**Crystals that contain chromium: calculated mean nearest-neighbour distance and formation energy**

The table lists the mean nearest-neighbour distance and formation energy of 12 crystals that contain chromium, as calculated at the PBE level with SIESTA 5.4.2.

```
crystal	mean nearest-neighbour distance (Å)	formation energy (eV/atom)
Cr2MoO9 (P4/mmm)	1.8301	-1.4898
CrWO6 (P4/mmm)	1.8512	-1.6556
Ti2Cr6CN3 (C2)	1.9313	-0.5545
CrW3N4 (P3m1)	1.9493	-0.3680
TiTa2CrO8 (Imm2)	1.9877	-2.8203
VCrN2 (Pmm2)	2.0407	-1.0955
TiNbCr2N2 (P4mm)	2.0507	-1.0702
NbCr2MoN2 (P4mm)	2.0513	-0.6328
CrAlMo4N6 (R3)	2.0857	-0.6678
Cr3Al2WC2 (P3m1)	2.1656	-0.1490
ZrHfCr2W2 (Imm2)	2.7388	-0.0826
Zr2Cr2ReW (C2/m)	2.7402	-0.1687
```

Crystals with a higher formation energy tend to have a larger mean nearest-neighbour distance as well. Not every pair fits. For Ti2Cr6CN3 the formation energy is -0.5545 eV/atom and the mean nearest-neighbour distance is 1.9313 Å. For VCrN2 they are -1.0955 eV/atom and 2.0407 Å. The mean nearest-neighbour distance of Ti2Cr6CN3 is smaller, although its formation energy is higher. An exception is likewise recorded for CrW3N4 relative to TiNbCr2N2. The higher formation energy belongs to CrW3N4, at -0.3680 eV/atom against -1.0702 eV/atom, yet a mean nearest-neighbour distance of 1.9493 Å is obtained for CrW3N4, which is smaller than the 2.0507 Å of TiNbCr2N2. Among the crystals listed, the mean nearest-neighbour distance is largest for Zr2Cr2ReW, at 2.7402 Å, and smallest for Cr2MoO9, at 1.8301 Å.